### Mean nearest-neighbour distance, maximum atomic spin moment and degree of spin polarisation near the Fermi level for a set of crystals that contain palladium

The table below holds the mean nearest-neighbour distance, maximum atomic spin moment and degree of spin polarisation near the Fermi level for 7 crystals that contain palladium. All values are computed with PBEsol in VASP.

| crystal | structure | mean nearest-neighbour distance (Å) | max. spin moment of an atom (μB) | degree of spin polarisation (%) |
|---|---|---|---|---|
| Mn2Fe3Ni3Pd2 | P4mm | 2.528 | 3.534 | 50 |
| AlFeCu3Pd3 | P-4m2 | 2.604 | 3.077 | 61 |
| MnCoPd3Pt3 | P-4m2 | 2.700 | 3.763 | 32 |
| MnFe2Pd3 | Pmmm | 2.619 | 3.676 | 54 |
| GdPd | Cmcm | 2.894 | 6.839 | 12 |
| CoNiPd | P-3m1 | 2.518 | 1.785 | 72 |
| Mn2CoPd | P4/mmm | 2.519 | 3.440 | 54 |

Of all the crystals here, GdPd has the largest mean nearest-neighbour distance (2.894 Å) and CoNiPd the smallest mean nearest-neighbour distance (2.518 Å). Crystals with a larger maximum atomic spin moment mostly have a larger mean nearest-neighbour distance as well. Mn2Fe3Ni3Pd2 has a larger maximum atomic spin moment than AlFeCu3Pd3 (3.534 μB against 3.077 μB), yet its mean nearest-neighbour distance is smaller (2.528 Å against 2.604 Å).